For 11 crystals that contain niobium, the minimum direct gaps were calculated with r2SCAN+rVV10 using VASP 6.6.1 and are given below. All structures had been relaxed with PBE+D3(BJ) prior to these calculations. The mean atomic mass is not a calculated result but follows from the chemical formula.

| crystal | structure | minimum direct gap (eV) | mean atomic mass (u) |
|---|---|---|---|
| NbBiSe2S2 | Pm | 0.32 | 87.3 |
| LiNbSb2O6 | P4mm | 1.32 | 43.9 |
| NbReMo2S8 | Imm2 | 1.61 | 60.6 |
| Nb2PbSb2O9 | I4/mmm | 2.47 | 55.8 |
| Nb2O5 | Pbam | 3.01 | 38.0 |
| Nb2O5 | Pmmn | 3.34 | 38.0 |
| Nb2PbBi2O9 | I4/mmm | 2.52 | 68.2 |
| NbBiC2 | R3m | 1.11 | 81.5 |
| NbReSe2S2 | Cm | 1.36 | 83.5 |
| TaNbMo2O11 | R3m | 2.80 | 42.8 |
| NbF5 | I4/m | 4.88 | 31.3 |

Crystals with a higher mean atomic mass tend to have a smaller minimum direct gap. The trend does not hold for Nb2PbBi2O9 and LiNbSb2O6. Although the mean atomic mass of Nb2PbBi2O9 is higher (68.2 u versus 43.9 u), its minimum direct gap, 2.52 eV, is larger than that of LiNbSb2O6, 1.32 eV. Among these crystals, the minimum direct gap of NbF5 is largest, at 4.88 eV. That of NbBiSe2S2 is smallest, at 0.32 eV.